# Results for crystals of space group P6_3/mmc that contain sulfur: lattice parameter a, formation energy and density

Below you find the lattice parameter a, formation energy and density for 6 crystals of space group P6_3/mmc that contain sulfur. The numbers are calculated values. We used optB88-vdW in CP2K.

| crystal | a (Å) | formation energy (eV/atom) | density (g/cm³) |
|---|---|---|---|
| Hf2CS | 3.380 | -1.58 | 11.2 |
| SiS2 | 3.265 | -0.21 | 2.8 |
| MoS2 | 3.208 | -1.07 | 4.8 |
| PtS2 | 3.472 | -0.02 | 7.6 |
| Ti2CS | 3.213 | -1.47 | 4.6 |
| TaS2 | 3.330 | -1.31 | 6.9 |

Compare the lattice parameter a with the density. On the whole, a larger lattice parameter a comes with a higher density. Compare SiS2 with MoS2. The lattice parameter a is 3.265 Å for SiS2 and 3.208 Å for MoS2. By the tendency, you would expect the opposite of what we find: the density of SiS2 is lower, 2.8 g/cm³ against 4.8 g/cm³.